For 11 crystals of space group P2/m we computed the Young's modulus and maximum zone-centre phonon frequency without LO shift with PBEsol in Quantum ESPRESSO, and the results are collected in the table.

```
crystal     Young's modulus (GPa)  max. phonon at Γ, no LO shift (cm⁻¹)
Al2CuAu                        93                                362.33
Y2ScInN4                      274                                574.35
YSc2InN4                      308                                612.35
BaCaMg4As4                     86                                303.38
YScGaInN4                     278                                623.37
Y2ScAlN4                      292                                637.27
SiGe2SnO8                     325                                847.51
Al2CuAg                        97                                343.86
Sc2AlInN4                     327                                679.26
MgAlSe2I                       44                                372.78
GaInAg2O4                     106                                628.26
```

The highest maximum zone-centre phonon frequency without LO shift belongs to SiGe2SnO8 (847.51 cm⁻¹), the lowest maximum zone-centre phonon frequency without LO shift to BaCaMg4As4 (303.38 cm⁻¹). The maximum zone-centre phonon frequency without LO shift and the Young's modulus broadly move together here. Where the maximum zone-centre phonon frequency without LO shift is higher, the Young's modulus is mostly higher too. Compare MgAlSe2I with Al2CuAg. Although MgAlSe2I has a higher maximum zone-centre phonon frequency without LO shift (372.78 cm⁻¹ versus 343.86 cm⁻¹), its Young's modulus is lower (44 GPa versus 97 GPa). Of the crystals in the table, 5 contain nitrogen. Their mean maximum zone-centre phonon frequency without LO shift is 625.32 cm⁻¹, while the others have a mean of 476.35 cm⁻¹.